**Calculated values of mean nearest-neighbour distance, density and formation energy for crystals of space group Pm**

Listed below are the mean nearest-neighbour distance, density and formation energy of 8 crystals of space group Pm, as calculated with PBE+D3(BJ) in VASP.

```
crystal	mean nearest-neighbour distance (Å)	density (g/cm³)	formation energy (eV/atom)
HfTiBrN2Cl	2.21	5.46	-1.7204
TiMoSe2S2	2.45	5.43	-0.9149
Ta2Pt2Se3S5	2.45	7.76	-0.6121
ZrHfMo2S8	2.48	5.22	-1.1608
InSb3Te5Se	2.96	6.57	-0.1840
NbW3Te4Se2S2	2.55	8.77	-0.4454
HfSnP2I2	2.68	6.15	-0.4771
InBi2SbTe4S2	2.88	6.94	-0.3014
```

Crystals with a larger mean nearest-neighbour distance tend to have a higher formation energy as well. Counter to the trend, ZrHfMo2S8 shows a formation energy of -1.1608 eV/atom, which is lower than the -0.6121 eV/atom found for Ta2Pt2Se3S5, even though ZrHfMo2S8 has the larger mean nearest-neighbour distance (2.48 Å against 2.45 Å). For the remaining crystals the mean formation energy is -0.9771 eV/atom, whereas for the 3 crystals that contain tellurium it is -0.3103 eV/atom. The highest formation energy in the table is found for InSb3Te5Se (-0.1840 eV/atom), and the lowest formation energy for HfTiBrN2Cl (-1.7204 eV/atom).